This memo covers 6 crystals of the CsCl type. For each one the table gives the maximum zone-centre phonon frequency without LO shift and lattice parameter a, calculated with PBE in GPAW.

| crystal | max. phonon at Γ, no LO shift (cm⁻¹) | a (Å) |
|---|---|---|
| NbRu | 122 | 3.17 |
| SrMg | 164 | 4.19 |
| TiIr | 179 | 3.12 |
| TiRh | 181 | 3.11 |
| TiCo | 231 | 2.98 |
| AlCu | 239 | 3.00 |

No crystal in the table exceeds SrMg in lattice parameter a (4.19 Å), and none falls below TiCo (2.98 Å). Sorting the table by maximum zone-centre phonon frequency without LO shift puts most crystals in roughly the reverse order by lattice parameter a, so a higher maximum zone-centre phonon frequency without LO shift usually means a smaller lattice parameter a. One exception is SrMg: its maximum zone-centre phonon frequency without LO shift is higher than that of NbRu (164 cm⁻¹ against 122 cm⁻¹), yet its lattice parameter a is larger (4.19 Å against 3.17 Å). I see a steady increase of the lattice parameter a in TiCo 2.98 Å, TiRh 3.11 Å, TiIr 3.12 Å, where one element moves down its group from one crystal to the next.